### Point defects in crystals that contain cobalt: distance to the site's neighbours, maximum atomic spin moment, density of states near the Fermi level and change in volume per atom

We calculated the distance to the site's neighbours, maximum atomic spin moment, density of states near the Fermi level and change in volume per atom of 9 point defects in crystals that contain cobalt with PBEsol, using the unnamed code, and collect the values below.

```
crystal     crystal structure                                            defect  mean distance to neighbours (Å)  max. spin moment of an atom (μB)  DOS within 0.4 eV of the Fermi level (states/eV per atom)  change in volume (%)
Ti3Co7Mo3                 R3m                                          14.3% Fe                             2.34                               1.1                                                       1.28                 0.182
FeCo3                   P-6m2                        Ga-doped, cell of 36 atoms                             2.49                               2.2                                                       1.16                 0.579
FeCo                CsCl type                                          12.5% Sc                             2.52                               2.6                                                       0.83                 3.511
Co3W                 P6_3/mmc                        Cu-doped, cell of 24 atoms                             2.53                               0.4                                                       0.82                 0.490
Co3Ir2                  P-6m2                                          8.33% Ni                             2.57                               1.7                                                       1.23                -1.139
CoCu3                    Cmcm                                          8.33% Au                             2.59                               1.6                                                       0.73                 3.736
CoRh                  WC type  8.33% Ni, +2% biaxial strain in the (0001) plane                             2.62                               2.0                                                       1.24                 0.043
Fe4CoNiPt2                 Cm                                            25% Ag                             2.64                               2.8                                                       0.89                 0.463
HfCoPt6                P4/mmm                        Ni-doped, cell of 32 atoms                             2.74                               2.2                                                       1.04                -0.112
```

CoCu3 with 8.33% Au reaches the largest change in volume per atom in the table (3.736 %), while Co3Ir2 with 8.33% Ni has the smallest (-1.139 %). The table shows a tendency for the change in volume per atom to drop as the density of states near the Fermi level rises.

Ti3Co7Mo3 with 14.3% Fe and Co3Ir2 with 8.33% Ni go against this tendency. Ti3Co7Mo3 with 14.3% Fe has the higher density of states near the Fermi level (1.28 states/eV per atom against 1.23 states/eV per atom), yet its change in volume per atom, 0.182 %, is larger than that of Co3Ir2 with 8.33% Ni, -1.139 %. A similar density of states near the Fermi level does not guarantee a similar change in volume per atom. FeCo with 12.5% Sc and Cu-doped Co3W have densities of states near the Fermi level of 0.83 states/eV per atom and 0.82 states/eV per atom but changes in volume per atom of 3.511 % and 0.490 %.